### Minimum optical phonon frequency, lattice parameter b, maximum zone-centre phonon frequency without LO shift and lattice parameter c in crystals of space group P2/c, calculated values

Values of minimum optical phonon frequency, lattice parameter b, maximum zone-centre phonon frequency without LO shift and lattice parameter c for 10 crystals of space group P2/c. They were calculated in the chgnet package with CHGNet 0.3.0.

| crystal | min. optical phonon at Γ (cm⁻¹) | b (Å) | max. phonon at Γ, no LO shift (cm⁻¹) | c (Å) |
|---|---|---|---|---|
| ZnTeO4 | 83 | 5.75 | 660.3 | 5.1281 |
| NbMnO4 | −173 | 5.78 | 700.2 | 5.0474 |
| ZnSeO4 | 90 | 5.68 | 736.7 | 4.8437 |
| TaInO4 | 93 | 5.88 | 741.5 | 5.2295 |
| ZrWO4 | 73 | 5.70 | 746.7 | 6.0546 |
| GdTaO4 | 87 | 5.61 | 771.5 | 5.4096 |
| LuTaO4 | 77 | 5.79 | 774.3 | 5.2505 |
| DyTaO4 | 92 | 5.53 | 776.7 | 5.3643 |
| YTaO4 | 101 | 5.56 | 797.4 | 5.3718 |
| ZrGeO4 | 111 | 5.53 | 847.6 | 5.6509 |

For lattice parameter c, the top value is 6.0546 Å, for ZrWO4. The bottom value is 4.8437 Å, for ZnSeO4. There is a tendency here. Crystals with a higher maximum zone-centre phonon frequency without LO shift usually have a larger lattice parameter c. An example that breaks the trend is DyTaO4, whose maximum zone-centre phonon frequency without LO shift of 776.7 cm⁻¹ is higher than the 746.7 cm⁻¹ of ZrWO4, but whose lattice parameter c of 5.3643 Å is smaller than the 6.0546 Å of ZrWO4. ZnSeO4 and ZnTeO4 also break the trend. ZnSeO4 has the higher maximum zone-centre phonon frequency without LO shift (736.7 cm⁻¹ against 660.3 cm⁻¹), but its lattice parameter c of 4.8437 Å is smaller than the 5.1281 Å of ZnTeO4. Some frequencies below may be negative. These are imaginary frequencies, and they mean the structure is not stable in this form.